Calculated energy above the bulk and mean nearest-neighbour distance of sheets that contain gallium

Listed below are 14 sheets that contain gallium. For each, the energy above the bulk and mean nearest-neighbour distance were calculated with PET-MAD-S 1.6+D3(BJ), using UPET.

| crystal | form | energy above the bulk (J/m²) | mean nearest-neighbour distance (Å) |
|---|---|---|---|
| GaB3AsN3 | single layer | 0.356 | 1.559 |
| GaTeCl | 2 layers | 0.241 | 2.327 |
| Ga2Se5 | 2 layers | 0.315 | 2.417 |
| Ga6TeSe3S2 | 2 layers | 0.300 | 2.428 |
| GaInS2 | 3 layers | 0.306 | 2.433 |
| GaSe | 4 layers | 0.313 | 2.449 |
| Ga3TeSe2 | single layer | 0.277 | 2.475 |
| Ga2In2TeSe3 | single layer | 0.280 | 2.533 |
| GaTe | 2 layers | 0.276 | 2.535 |
| Ga3In3Te2Se4 | 2 layers | 0.287 | 2.551 |
| GaInSe2 | single layer | 0.293 | 2.559 |
| AlGaTe2 | 3 layers | 0.262 | 2.569 |
| GaTlGe2Te2 | 2 layers | 0.286 | 2.595 |
| LaGaTe3 | single layer | 0.373 | 2.808 |

LaGaTe3 has the highest energy above the bulk, with 0.373 J/m². GaTeCl has the lowest, with 0.241 J/m². The mean nearest-neighbour distance and the energy above the bulk show no clear relation in this table.